## Results for crystals that contain sulfur: band gap and maximum zone-centre phonon frequency without LO shift

For 18 crystals that contain sulfur, the band gap and maximum zone-centre phonon frequency without LO shift were calculated with PBEsol, using the unnamed plane-wave code. The results are given in the table below. With PBEsol, calculated band gaps are generally smaller than the measured ones.

```
crystal               band gap (eV)  max. phonon at Γ, no LO shift (cm⁻¹)
CuInS2 (I-42d)                 0.00                                319.46
SnPb2S3 (P-3m1)                0.00                                234.28
BaPdS3 (P6_3/mmc)              0.00                                338.84
InAu2BS4 (I-4)                 0.00                                589.38
Zn2HgS3 (I2_12_12_1)           0.28                                335.22
AlAgSeS (R3m)                  0.00                                512.95
Bi4TeSO4 (Cmmm)                0.22                                460.81
Cu3PSe2S2 (C2)                 0.41                                428.88
Nb4Se3S (P-6m2)                0.00                                376.53
TaNbS8 (P422)                  0.00                                384.82
Cu2ZnSnS4 (P-42m)              0.00                                319.65
K2TiSb2S6 (P-3)                0.80                                310.39
LiInS2 (Pna2_1)                2.22                                381.73
ThS2 (Pnma)                    0.74                                332.18
CdCu2SiSeS3 (Cm)               0.88                                488.05
ZrSO (P4/nmm)                  0.59                                567.02
Zn3HgS4 (P-4m2)                1.10                                319.78
Mg2SeS (P-4m2)                 2.71                                324.47
```

The maximum zone-centre phonon frequency without LO shift and the band gap show no clear relation in this table. For CuInS2 and Zn3HgS4, the maximum zone-centre phonon frequency without LO shift is nearly equal (319.46 cm⁻¹ and 319.78 cm⁻¹), while the band gap differs markedly (0.00 eV and 1.10 eV).